### Computed density of states near the Fermi level and change in volume per atom for molybdenum-doped crystals

For 10 molybdenum-doped crystals, the table gives the density of states near the Fermi level and change in volume per atom as calculated with r2SCAN in the unnamed plane-wave code.

<table>
<tr><th>crystal</th><th>crystal structure</th><th>defect</th><th>DOS within 0.4 eV of the Fermi level (states/eV per atom)</th><th>change in volume (%)</th></tr>
<tr><td>Pt</td><td>fcc</td><td>Mo-doped, cell of 27 atoms</td><td>1.3</td><td>-0.1</td></tr>
<tr><td>IrRu</td><td>Cm</td><td>Mo-doped, cell of 30 atoms</td><td>0.9</td><td>0.4</td></tr>
<tr><td>Ir</td><td>fcc</td><td>Mo-doped, cell of 27 atoms</td><td>0.8</td><td>0.2</td></tr>
<tr><td>Ti3PtSi4</td><td>Pm</td><td>Mo-doped, cell of 32 atoms</td><td>0.6</td><td>-0.4</td></tr>
<tr><td>FeCo</td><td>CsCl type</td><td>Mo-doped, cell of 32 atoms</td><td>0.5</td><td>1.2</td></tr>
<tr><td>AlNi</td><td>CsCl type</td><td>Mo-doped, cell of 32 atoms</td><td>0.5</td><td>2.2</td></tr>
<tr><td>Cu</td><td>fcc</td><td>Mo-doped, cell of 27 atoms</td><td>0.4</td><td>2.2</td></tr>
<tr><td>Au</td><td>fcc</td><td>Mo-doped, cell of 27 atoms</td><td>0.3</td><td>0.2</td></tr>
<tr><td>WSi2</td><td>I4/mmm</td><td>Mo-doped, cell of 27 atoms</td><td>0.3</td><td>2.0</td></tr>
<tr><td>NbN</td><td>WC type</td><td>Mo-doped, cell of 36 atoms</td><td>0.1</td><td>-0.5</td></tr>
</table>

The change in volume per atom and the density of states near the Fermi level show no clear relation in this table. The density of states near the Fermi level ranges from 0.1 states/eV per atom for Mo-doped NbN to 1.3 states/eV per atom for Mo-doped Pt.